For 10 crystals that contain niobium we calculated the densities of states near the Fermi level with PBEsol, using GPAW 26.7.0, and collected the results in the table below. All crystal structures were first relaxed with r2SCAN, and the calculations were then done on those structures. The mean atomic mass in the table is not a result of the calculations. It follows directly from the formula.

```
crystal	structure	DOS within 0.2 eV of the Fermi level (states/eV per atom)	mean atomic mass (u)
Nb2S5	C2/m	0.116	49.4
Nb2MoSi6	C222	0.318	50.0
Nb2CN	P4/mmm	0.449	53.0
NbMoN2	P3m1	0.330	54.2
NbP	rock salt	0.754	61.9
NbS	NiAs type	0.674	62.5
Nb2Se3	P2_1/m	0.509	84.5
Nb3Mo4	C2/m	0.536	94.6
TaNbSe5	Pm	0.615	95.5
TaNb2AlW4	P4/mmm	0.855	141.1
```

Across the table, a higher density of states near the Fermi level tends to go with a higher mean atomic mass. Compare NbP with Nb3Mo4. Although NbP has the higher density of states near the Fermi level (0.754 states/eV per atom, against 0.536 states/eV per atom), its mean atomic mass of 61.9 u is lower than the 94.6 u of Nb3Mo4. Of the crystals listed, TaNb2AlW4 has the highest density of states near the Fermi level (0.855 states/eV per atom) and Nb2S5 the lowest (0.116 states/eV per atom).